Listed here are 9 crystals that contain vanadium together with their maximum zone-centre phonon frequency without LO shift and Debye temperature, each calculated with SevenNet-l3i5 in SevenNet 0.13.0.

```
crystal,"max. phonon at Γ, no LO shift (cm⁻¹)",elastic Debye temperature (K)
Ti6VSiC4 (P-6m2),674.63,597.57
VGaGe (Fdd2),302.41,377.23
V6NiGe (Pm-3),288.23,355.92
Sc2V2CuIr (P4/mmm),271.08,261.52
TiTa2V5C4 (P3m1),620.26,447.61
V6AlIn (Pm-3),333.33,280.93
TiTaVC3 (Imm2),685.15,679.53
VSiGe (Fdd2),399.59,493.26
VAlFe2 (Heusler),356.87,420.71
```

There is a general tendency for the maximum zone-centre phonon frequency without LO shift to be higher in crystals whose Debye temperature is higher. Comparing VGaGe with V6AlIn gives a counterexample. The Debye temperature is higher for VGaGe (377.23 K against 280.93 K), while the maximum zone-centre phonon frequency without LO shift is lower (302.41 cm⁻¹ against 333.33 cm⁻¹). The mean maximum zone-centre phonon frequency without LO shift is 660.01 cm⁻¹ among the 3 crystals that contain titanium and 325.25 cm⁻¹ among those that do not. TiTaVC3 shows the highest maximum zone-centre phonon frequency without LO shift, 685.15 cm⁻¹, whereas Sc2V2CuIr shows the lowest, 271.08 cm⁻¹.